This entry collects 8 point defects in crystals that contain niobium. For each one I list the density of states near the Fermi level and distance to the site's neighbours, calculated in the unnamed code at the HSE12s level.

\begin{tabular}{lrrrr}
\hline
crystal & crystal structure & defect & DOS within 0.4 eV of the Fermi level (states/eV per atom) & mean distance to neighbours (Å) \\
\hline
Nb & bcc & Lu-doped, cell of 32 atoms & 1.21 & 2.97 \\
Nb2AlC & P6\_3/mmc & 12.5\% Cd & 0.32 & 3.01 \\
Sr3NbAl2O9 & P-3m1 & 11.1\% La & 0.27 & 2.68 \\
NbN & WC type & Fe-doped, cell of 36 atoms & 0.08 & 2.25 \\
Nb3S4 & P6\_3/m & Te-doped, cell of 28 atoms & 0.33 & 2.76 \\
BaNb4O6 & P4/mmm & Ta-doped, cell of 33 atoms & 0.16 & 2.06 \\
NbAlRu2 & Heusler & Ge-doped, cell of 32 atoms & 0.17 & 2.64 \\
Nb3Si & Pm-3n & As-doped, cell of 32 atoms & 0.86 & 2.86 \\
\hline
\end{tabular}

The distance to the site's neighbours of Nb2AlC with 12.5% Cd, 3.01 Å, is the largest distance to the site's neighbours here, while that of Ta-doped BaNb4O6, 2.06 Å, is the smallest distance to the site's neighbours. The distance to the site's neighbours and the density of states near the Fermi level tend to rise together in this table, although a few rows break the pattern. Nb2AlC with 12.5% Cd and As-doped Nb3Si do not fit the trend: distance to the site's neighbours 3.01 Å against 2.86 Å, yet density of states near the Fermi level 0.32 states/eV per atom against 0.86 states/eV per atom, so the density of states near the Fermi level of Nb2AlC with 12.5% Cd is lower.